# Table: distance to the site's neighbours, change in volume per atom and maximum gap near the Fermi level for point defects in crystals that contain indium

Below are the distance to the site's neighbours, change in volume per atom and maximum gap near the Fermi level of 13 point defects in crystals that contain indium. None of these numbers comes from experiment. They were all calculated in the unnamed code at the PBEsol level.

```
crystal      crystal structure                      defect  mean distance to neighbours (Å)  change in volume (%)  max. gap near the Fermi level (eV)
GaInF6                     R-3  Si-doped, cell of 32 atoms                            1.719                  −0.2                                4.14
GaInN2                      Cm  Si-doped, cell of 36 atoms                            1.807                  −0.5                                0.42
Ga3InN4                 P6_3mc  Al-doped, cell of 32 atoms                            1.912                  −0.5                                1.23
In2Si2O7                 Fd-3m  Zn-doped, cell of 44 atoms                            1.918                  −0.8                                2.03
GaIn3O6                     R3  Zr-doped, cell of 40 atoms                            2.120                   0.9                                1.48
YAl2InN4                 P-42m                     6.25% C                            2.128                   0.7                                0.77
Sc3InN4                 P4/mmm   O-doped, cell of 32 atoms                            2.301                  −0.2                                0.30
GaIn3P4                     Cm  Zn-doped, cell of 32 atoms                            2.353                  −1.8                                0.72
In2S3                     R-3c  Si-doped, cell of 30 atoms                            2.403                  −1.5                                0.21
NbInO4                    P2/c  Se-doped, cell of 24 atoms                            2.465                   6.6                                2.33
Al3InSb2As2                 C2  Si-doped, cell of 32 atoms                            2.485                  −1.4                                1.05
AlIn5As2P4                  Cm  Ge-doped, cell of 36 atoms                            2.552                   0.7                                0.48
InP                zinc blende  Bi-doped, cell of 32 atoms                            2.748                   1.9                                0.39
```

Now compare change in volume per atom and maximum gap near the Fermi level. In this table there is no clear relation between them. Start with the extremes. Se-doped NbInO4 has the largest change in volume per atom in the table, at 6.6 %. Zn-doped GaIn3P4 has the smallest, at −1.8 %.